Calculations with PET-MAD-S 1.6 in UPET 0.3.1 gave the minimum optical phonon frequency, transverse speed of sound and elastic constant C33 listed here. The table holds 6 crystals of space group P4_2/mmc.

| crystal | min. optical phonon at Γ (cm⁻¹) | transverse speed of sound (km/s) | C33 (GPa) |
|---|---|---|---|
| NbPtMo2 | 56 | 2.34 | 347.4 |
| TaPtMo2 | 38 | 2.29 | 345.0 |
| TiPtMo2 | 57 | 2.52 | 301.2 |
| SrAgN | 37 | 2.55 | 93.4 |
| SrHgN | 53 | 1.86 | 79.4 |
| SrInN | -207 | 2.51 | 76.6 |

The highest transverse speed of sound in the table belongs to SrAgN. The lowest belongs to SrHgN. Minimum optical phonon frequency does not tell us much about transverse speed of sound here. There is no clear pattern. Read the negative entries in this table as imaginary frequencies. An imaginary frequency means that the structure is not stable in this form.